# Crystals with the half-Heusler structure: volumes per atom

The 10 crystals with the half-Heusler structure in the table below are compared by their volumes per atom, which were computed with GPAW 26.7.0 at the r2SCAN+D3(BJ) level. The mean atomic mass is included for comparison, and it is obtained from the chemical formula rather than from the calculations.

| crystal | mean atomic mass (u) | volume per atom (Å³) |
|---|---|---|
| CaAuBi | 148.68 | 27.0 |
| CaAuSb | 119.60 | 25.4 |
| LiZnAs | 49.08 | 16.8 |
| LiCdN | 44.45 | 12.4 |
| LiZnP | 34.43 | 15.1 |
| LiGaC | 29.56 | 10.1 |
| LiZnN | 28.78 | 9.5 |
| LiAlC | 15.31 | 9.7 |
| MgBeC | 15.11 | 9.8 |
| LiMgN | 15.08 | 10.0 |

The two ends of the range of volume per atom are CaAuBi, with the largest volume per atom of 27.0 Å³, and LiZnN, with the smallest volume per atom of 9.5 Å³. In most cases, the crystals with a higher mean atomic mass are also the ones whose volume per atom is larger, so the two properties tend to rise together. One exception can be seen when comparing LiZnN with LiMgN. Although LiZnN has the higher mean atomic mass (28.78 u against 15.08 u), its volume per atom of 9.5 Å³ is smaller than that of LiMgN, which is 10.0 Å³. Among the 7 crystals that contain lithium, the volume per atom averages 11.9 Å³, whereas the other crystals average 20.7 Å³.